Using VASP with PBE, we calculated the volume per atom, density and formation energy of 10 crystals that contain bismuth. The results are tabulated here. Mean atomic masses follow directly from the chemical formulae and were not computed.

```
crystal             volume per atom (Å³)  mean atomic mass (u)  density (g/cm³)  formation energy (eV/atom)
Ca4Li2PbBi (R-3m)                  29.03                  73.8              4.2                      -0.440
Cs2LiBi (Cmcm)                     47.07                 120.4              4.2                      -0.426
Ga6BiSbAs4 (P-4m2)                 26.28                  87.4              5.5                      -0.215
NaBiSe2 (R-3m)                     27.63                  97.5              5.9                      -0.739
Pb2BiAsS6 (C2/m)                   25.11                  89.1              5.9                      -0.107
GeBi2Te3S (Imm2)                   33.25                 129.3              6.5                      -0.062
Cu2GeBiP (P4mm)                    20.74                  87.9              7.0                       0.128
LaGa2BiO6 (R3)                     12.35                  58.3              7.8                      -2.074
RuBiO3 (R3m)                       13.44                  71.6              8.8                      -0.837
InAgAu3Bi (P-6m2)                  21.43                 170.4             13.2                       0.044
```

Crystals with a higher density tend to have a smaller volume per atom. An exception is GeBi2Te3S, whose density of 6.5 g/cm³ exceeds that of Ga6BiSbAs4 (5.5 g/cm³), yet whose volume per atom (33.25 Å³) is larger than that of Ga6BiSbAs4 (26.28 Å³). GeBi2Te3S is denser than Ga6BiSbAs4 despite its larger volume per atom because its atoms are heavier on average, 129.3 u against 87.4 u. Density is mean atomic mass divided by volume per atom, so the heavier atoms account for the difference.